Here we collect 6 point defects in crystals that contain zirconium together with their maximum gap near the Fermi level and maximum atomic spin moment. Every value was calculated with SCAN, using VASP. Before these calculations, the structures were relaxed with a different method, PBEsol.

```
crystal    crystal structure                                          defect  max. gap near the Fermi level (eV)  max. spin moment of an atom (μB)
Ba2ZrSnO6             P4/mmm                       P-doped, cell of 40 atoms                               0.531                               0.3
ZrHfTi2O8                 Pm                      Sb-doped, cell of 24 atoms                               2.050                               0.2
Ba2ZrHfO6             P4/mmm                                         16.7% N                               2.197                               0.6
ZrO2                P4_2/nmc                       N-doped, cell of 24 atoms                               2.594                               0.5
ZrHfO4                 P-4m2  6.25% N, −1% biaxial strain in the (001) plane                               3.235                               0.5
Zr3HfO8                 Pmm2                      Nb-doped, cell of 24 atoms                               3.298                               0.8
```

Of all the crystals in the table, Nb-doped Zr3HfO8 has the largest maximum gap near the Fermi level, 3.298 eV, and P-doped Ba2ZrSnO6 the smallest, 0.531 eV. On the whole, the maximum gap near the Fermi level is larger where the maximum atomic spin moment is larger, although this is a tendency and not a strict rule. One exception: Ba2ZrHfO6 with 16.7% N has a larger maximum atomic spin moment than ZrHfO4 with 6.25% N (0.6 μB against 0.5 μB), while its maximum gap near the Fermi level is smaller (2.197 eV against 3.235 eV).